# Table of volume per atom, transverse speed of sound and longitudinal speed of sound for crystals of the CsCl type

Below are volume per atom, transverse speed of sound and longitudinal speed of sound for 17 crystals of the CsCl type. All numbers come from PBEsol calculations run in Quantum ESPRESSO 7.5.

\begin{tabular}{lrrr}
\hline
crystal & volume per atom (Å³) & transverse speed of sound (km/s) & longitudinal speed of sound (km/s) \\
\hline
TiFe & 12.386 & 3.84 & 7.07 \\
BeCu & 9.432 & 3.46 & 6.40 \\
LiSc & 20.561 & 3.13 & 5.57 \\
AlOs & 13.400 & 3.09 & 5.61 \\
CrW & 13.426 & 3.08 & 5.79 \\
VCr & 11.908 & 2.90 & 6.68 \\
VFe & 11.441 & 2.82 & 6.34 \\
ZnRh & 13.123 & 2.81 & 5.42 \\
RuGe & 13.489 & 2.80 & 5.71 \\
ScRu & 15.877 & 2.75 & 5.53 \\
InPd & 17.069 & 1.77 & 4.13 \\
GaPd & 14.372 & 1.73 & 4.46 \\
KNa & 51.310 & 1.49 & 2.90 \\
LiTl & 19.875 & 1.47 & 2.57 \\
MgHg & 20.293 & 1.24 & 2.85 \\
TlBr & 29.844 & 1.19 & 2.33 \\
CsAu & 35.834 & 1.04 & 1.86 \\
\hline
\end{tabular}

At 51.310 Å³, the volume per atom of KNa is the largest in the set, while BeCu sits at the bottom with 9.432 Å³. Crystals with a larger volume per atom mostly have a lower longitudinal speed of sound, though not in every case.

LiSc and InPd go against this: LiSc has the larger volume per atom (20.561 Å³ against 17.069 Å³), yet its longitudinal speed of sound is higher, 5.57 km/s against 4.13 km/s. A further exception: RuGe has the larger volume per atom (13.489 Å³ against 13.123 Å³ for ZnRh), but its longitudinal speed of sound (5.71 km/s) is higher than the 5.42 km/s of ZnRh. Compare LiSc and MgHg. Their volumes per atom almost match (20.561 Å³, 20.293 Å³), while their longitudinal speeds of sound differ clearly (5.57 km/s, 2.85 km/s).